### Table of volume per atom, elastic constant C12, minimum optical phonon frequency and maximum zone-centre phonon frequency without LO shift for crystals that contain scandium

Ran 7 crystals that contain scandium in SIESTA with revPBE. The table lists the resulting volume per atom, elastic constant C12, minimum optical phonon frequency and maximum zone-centre phonon frequency without LO shift.

| crystal | structure | volume per atom (Å³) | C12 (GPa) | min. optical phonon at Γ (cm⁻¹) | max. phonon at Γ, no LO shift (cm⁻¹) |
|---|---|---|---|---|---|
| ScGaO3 | cubic perovskite | 13.8 | 54.60 | -214.4 | 586 |
| ScInN2 | P-4m2 | 15.7 | 59.60 | 158.2 | 561 |
| ScInO3 | cubic perovskite | 13.7 | 67.57 | -277.2 | 616 |
| ScAlAg2O4 | P-3m1 | 13.1 | 69.14 | 39.3 | 677 |
| YSc2N3 | P-3m1 | 12.8 | 87.88 | 140.5 | 596 |
| ScInN2 | R-3m | 12.6 | 96.82 | 124.7 | 555 |
| ScGaO3 | R32 | 11.3 | 137.46 | 157.0 | 617 |

Where the volume per atom is larger, the elastic constant C12 is mostly lower. ScInN2 (P-4m2) is an exception with respect to ScGaO3 (cubic perovskite). Its volume per atom is larger (15.7 Å³ against 13.8 Å³), but its elastic constant C12 is higher (59.60 GPa against 54.60 GPa). Elastic constant C12 runs from 54.60 GPa for ScGaO3 (cubic perovskite) up to 137.46 GPa for ScGaO3 (R32). revPBE usually gives volumes slightly larger than measured. Densities are then slightly too low. In the phonon table, a negative frequency stands for an imaginary one. Such a mode means the structure is unstable as given.